Below are calculated values of the mean nearest-neighbour distance, formation energy and density of states near the Fermi level for 16 crystals that contain antimony, obtained with r2SCAN in VASP 6.6.1.

| crystal | mean nearest-neighbour distance (Å) | formation energy (eV/atom) | DOS within 0.2 eV of the Fermi level (states/eV per atom) |
|---|---|---|---|
| La2Sb (I4/mmm) | 3.327 | -1.08 | 1.250 |
| Y3Sc3FeSb2 (Amm2) | 2.885 | -0.61 | 0.927 |
| CaHgGeSb2 (P-6m2) | 2.824 | -0.21 | 0.557 |
| Ni3AgSn2Sb (Cm) | 2.539 | -0.07 | 0.430 |
| Mg6PdSb (Amm2) | 2.858 | -0.20 | 0.406 |
| MgZnGeSb2 (P-6m2) | 2.659 | 0.00 | 0.349 |
| AlSb2As3 (I-4m2) | 2.613 | 0.07 | 0.288 |
| Ag3Sb (Pmm2) | 2.919 | 0.11 | 0.275 |
| Cu3SbSe4 (I-42m) | 2.426 | -0.24 | 0.253 |
| AgSbTe2 (R-3m) | 3.027 | -0.10 | 0.195 |
| TaPb2SbO6 (P4/mmm) | 2.202 | -1.77 | 0.186 |
| SnSbO4 (I-4m2) | 2.089 | -1.54 | 0.183 |
| B2SbN (R3m) | 1.787 | 0.76 | 0.168 |
| AlBSbAs (R3m) | 2.331 | 0.29 | 0.135 |
| AlIn3Sb3P (P3m1) | 2.678 | -0.23 | 0.033 |
| GaIn3Sb4 (R3m) | 2.769 | -0.22 | 0.029 |

Across the table, the formation energy ranges from -1.77 eV/atom for TaPb2SbO6 to 0.76 eV/atom for B2SbN. Across this set, knowing the density of states near the Fermi level of a crystal says little about its formation energy.